Point defects in crystals that contain cadmium: distance to the site's neighbours and change in volume per atom

Each row of the table is one of 10 point defects in crystals that contain cadmium. The columns give the distance to the site's neighbours and change in volume per atom. All entries were obtained with PBE in VASP 6.6.1.

```
crystal	crystal structure	defect	mean distance to neighbours (Å)	change in volume (%)
ZnCdO2	R3m	25% P	2.416	12.1
Cd3HgSe2S2	Pmm2	I-doped, cell of 32 atoms	3.070	2.7
Cd2SnO4	Imma	Bi-doped, cell of 28 atoms	2.277	2.7
ZnCd2SeS2	P3m1	25% As	2.626	1.8
CdPbF4	R-3m	25% Ga	2.341	0.5
ZnCd3O4	P-43m	Al-doped, cell of 32 atoms	1.812	-1.0
Cd5Te3Se2	R3m	16.7% P	2.553	-1.0
Cd5Se4S	R3m	20% Al	2.520	-2.0
Cd3Te2Se	C222	Cu-doped, cell of 24 atoms	2.640	-2.8
In2CdO4	spinel	Si-doped, cell of 28 atoms	1.871	-3.4
```

The distance to the site's neighbours and the change in volume per atom show no clear relation in this table. The 3 crystals that contain zinc have a mean change in volume per atom of 4.3 %. The others have a mean of −0.5 %. The change in volume per atom ranges from −3.4 % for Si-doped In2CdO4 to 12.1 % for ZnCdO2 with 25% P.